Each of the 9 crystals of space group I4/mmm that contain silicon in the table was calculated with LDA using the unnamed code, and the columns give their density and mean nearest-neighbour distance.

| crystal | density (g/cm³) | mean nearest-neighbour distance (Å) |
|---|---|---|
| Mg8SiGe2Sn | 3.116 | 2.737 |
| CoNi3Si8 | 5.082 | 2.291 |
| Zn8SiGe2Sn | 6.513 | 2.501 |
| Cd8SiGe2Sn | 7.390 | 2.742 |
| SiGe2SnPb8 | 9.178 | 3.015 |
| ThPd2Si2 | 9.723 | 2.553 |
| WSi2 | 10.108 | 2.578 |
| YIr2Si2 | 11.096 | 2.515 |
| Pt2Si | 15.415 | 2.448 |

Knowing the mean nearest-neighbour distance of a crystal in this table tells us little about its density. The mean nearest-neighbour distance ranges from 2.291 Å for CoNi3Si8 to 3.015 Å for SiGe2SnPb8.